**Computed gap between filled and empty levels and maximum shift of a host atom for point defects in crystals that contain aluminium**

The table that follows gathers 6 point defects in crystals that contain aluminium together with their gap between filled and empty levels and maximum shift of a host atom. The values are not measured but calculated, with LDA as implemented in Quantum ESPRESSO.

```
crystal    crystal structure                                                                       defect  gap between filled and empty levels (eV)  max. shift of a host atom (Å)
Sc2AlN3                 C2/m                                             H interstitial, cell of 37 atoms                                     0.000                          0.265
ScAlInN3                P3m1                                          In-on-Al antisite, cell of 24 atoms                                     1.547                          0.104
ScAlN2                  R-3m  Al-on-Sc antisite, +2% biaxial strain in the (0001) plane, cell of 32 atoms                                     0.637                          0.081
AlGaIn6N8               P3m1                                             N interstitial, cell of 33 atoms                                     0.000                          0.953
La2AlGaO6               C2/m                                          Al-on-Ga antisite, cell of 40 atoms                                     3.837                          0.058
Al2CdS4               spinel                                            Al interstitial, cell of 29 atoms                                     0.000                          1.730
```

On the whole, crystals with a larger maximum shift of a host atom have a smaller gap between filled and empty levels, although there are exceptions. I note an exception in the In-on-Al antisite in ScAlInN3 and the Al-on-Sc antisite in ScAlN2. Although the In-on-Al antisite in ScAlInN3 has a larger maximum shift of a host atom (0.104 Å) than the Al-on-Sc antisite in ScAlN2 (0.081 Å), its gap between filled and empty levels of 1.547 eV is larger than the 0.637 eV found for the Al-on-Sc antisite in ScAlN2.